Values of density of states near the Fermi level, mean nearest-neighbour distance and work function are given for 6 films with (001) faces that contain molybdenum. They were obtained from PBE calculations run in the unnamed code.

| crystal | crystal structure | film | DOS within 0.2 eV of the Fermi level (states/eV per atom) | mean nearest-neighbour distance (Å) | work function (eV) |
|---|---|---|---|---|---|
| CoMo2S4(001) | C2/m | 16.1 Å | 0.600 | 2.282 | 5.0 |
| RuW2Mo4(001) | – | 10 Å, Ru at the surface | 0.916 | 2.625 | 4.2 |
| Al2Mo3Ge4(001) | – | 12 Å, Al at the surface | 0.778 | 2.660 | 3.5 |
| TaW2Mo4(001) | – | 10 Å, Ta at the surface | 0.875 | 2.663 | 3.6 |
| NbW2Mo(001) | – | 9 Å, Nb at the surface | 0.734 | 2.690 | 4.6 |
| TaW2Mo(001) | – | 9 Å, Ta at the surface | 0.730 | 2.696 | 4.8 |

Crystals with a larger work function tend to have a lower density of states near the Fermi level. Counter to this, RuW2Mo4(001) combines a larger work function than Al2Mo3Ge4(001) (4.2 eV against 3.5 eV) with a higher density of states near the Fermi level (0.916 states/eV per atom against 0.778 states/eV per atom). CoMo2S4(001) has the largest work function in the table, 5.0 eV. The smallest is that of Al2Mo3Ge4(001), 3.5 eV.